The table lists density of states near the Fermi level, distance to the site's neighbours and change in volume per atom for 13 point defects in crystals that contain silicon. All values were calculated with PBEsol in VASP.

```
crystal     crystal structure                      defect  DOS within 0.4 eV of the Fermi level (states/eV per atom)  mean distance to neighbours (Å)  change in volume (%)
MoSi                    P2_13                    12.5% Bi                                                      0.618                            2.904                  5.32
TiPd2WSi4              P4/mmm  Cu-doped, cell of 32 atoms                                                      0.462                            2.791                 −0.37
ReSi                    P2_13  Cd-doped, cell of 32 atoms                                                      0.584                            2.788                  1.27
Nb5Si3                 I4/mcm  Zn-doped, cell of 32 atoms                                                      0.389                            2.786                  0.32
TiSi                     Cmmm                    6.25% Nb                                                      0.594                            2.752                  0.65
PdRuSi4                  R-3m                    3.57% As                                                      0.352                            2.715                  0.60
ZrTi2PtSi4                 Pm  Ge-doped, cell of 32 atoms                                                      0.597                            2.677                  0.54
SiGe2Pb                   R3m  Sn-doped, cell of 28 atoms                                                      0.158                            2.604                 −0.70
ZrNiSiGe                   Pm                      25% Sb                                                      0.546                            2.563                  4.46
NiPdSi                  P-62m                    11.1% Ge                                                      0.279                            2.514                  0.78
Li2Si                    R-3m  In-doped, cell of 24 atoms                                                      0.197                            2.506                  3.63
NiSi                     Pnma                    6.25% As                                                      0.290                            2.456                  0.97
TaSiC2                   P3m1   N-doped, cell of 32 atoms                                                      0.277                            2.006                 −0.64
```

Of all entries, MoSi with 12.5% Bi has the highest density of states near the Fermi level (0.618 states/eV per atom). Sn-doped SiGe2Pb has the lowest (0.158 states/eV per atom). Sorting by the density of states near the Fermi level roughly sorts the crystals by the distance to the site's neighbours as well, in the same direction. The tendency does not hold for Ge-doped ZrTi2PtSi4 and Cu-doped TiPd2WSi4. Ge-doped ZrTi2PtSi4 has a higher density of states near the Fermi level (0.597 states/eV per atom vs. 0.462 states/eV per atom). Its distance to the site's neighbours is nonetheless smaller (2.677 Å vs. 2.791 Å). With a density of states near the Fermi level of 0.279 states/eV per atom, NiPdSi with 11.1% Ge nearly matches N-doped TaSiC2 at 0.277 states/eV per atom. The distance to the site's neighbours is 2.514 Å for NiPdSi with 11.1% Ge but 2.006 Å for N-doped TaSiC2.